# Films with (11-20) faces compared by ionisation energy and minimum direct gap

The table lists ionisation energy and minimum direct gap for 9 films with (11-20) faces, calculated with PBEsol in Quantum ESPRESSO.

\begin{tabular}{lrrrr}
\hline
crystal & crystal structure & film & ionisation energy (eV) & minimum direct gap (eV) \\
\hline
AlInCu2O4(11-20) & R-3m & 4.6 Å & 4.6 & 0.421 \\
BaPbS2(11-20) & R-3m & 6.5 Å & 3.6 & 0.601 \\
InTlS2(11-20) & P6\_3/mmc & 9.6 Å & 4.7 & 0.694 \\
Al2Ga4BiSbP4(11-20) & – & 8 Å, Bi at the surface & 4.8 & 1.161 \\
CdPbTeSe(11-20) & R3m & 6.4 Å & 4.9 & 1.794 \\
SrCa4S5(11-20) & R-3m & 8.1 Å & 4.5 & 2.425 \\
MgTe(11-20) & wurtzite & 6.8 Å & 5.8 & 2.710 \\
ZnSe(11-20) & wurtzite & 4.0 Å & 6.0 & 2.760 \\
SnC(11-20) & wurtzite & 3.5 Å, H-capped & 5.5 & 3.992 \\
\hline
\end{tabular}

A higher ionisation energy generally goes with a larger minimum direct gap here, though not in every case. Not every pair fits. Although the ionisation energy of InTlS2(11-20) is higher than that of SrCa4S5(11-20) (4.7 eV, 4.5 eV), its minimum direct gap, 0.694 eV, is smaller than the 2.425 eV of SrCa4S5(11-20). Crystals that contain sulfur (3 in the table) average 4.3 eV in ionisation energy, while the others average 5.3 eV.